## Crystals that contain oxygen: band gaps

Below are 10 crystals that contain oxygen. We calculated their band gaps with PBEsol, using ABINIT 10.8.3. The crystal structures were relaxed beforehand with another method, LDA. Note the difference: the mean atomic mass is not computed. It is fixed by the formula. Measured band gaps are usually larger than those from PBEsol.

```
crystal,structure,band gap (eV),mean atomic mass (u)
CuHgO2,P3m1,0.0,74.03
K2SeO,P6_3mc,0.9,43.29
CeO2,I4_1/amd,1.8,57.37
BaTiO3,cubic perovskite,1.8,46.64
CeO2,fluorite,2.0,57.37
MgZnO2,P-4m2,2.0,30.42
HfTi3O8,P2/m,2.1,37.51
Si2SnO6,C222,3.4,30.10
TiSiO4,P-6m2,4.1,23.32
SiO2,P6_222,5.6,20.03
```

CuHgO2 has the smallest band gap of all entries. SiO2 has the largest band gap. As a rule, a larger band gap comes with a lower mean atomic mass. There may be exceptions. Take CeO2 (fluorite) and K2SeO. The band gap of CeO2 (fluorite) is larger (2.0 eV vs. 0.9 eV), but its mean atomic mass is higher (57.37 u vs. 43.29 u). This goes against the trend. Group the crystals by whether they contain silicon. The 3 that do have a mean band gap of 4.4 eV. Those that do not have a mean of 1.5 eV.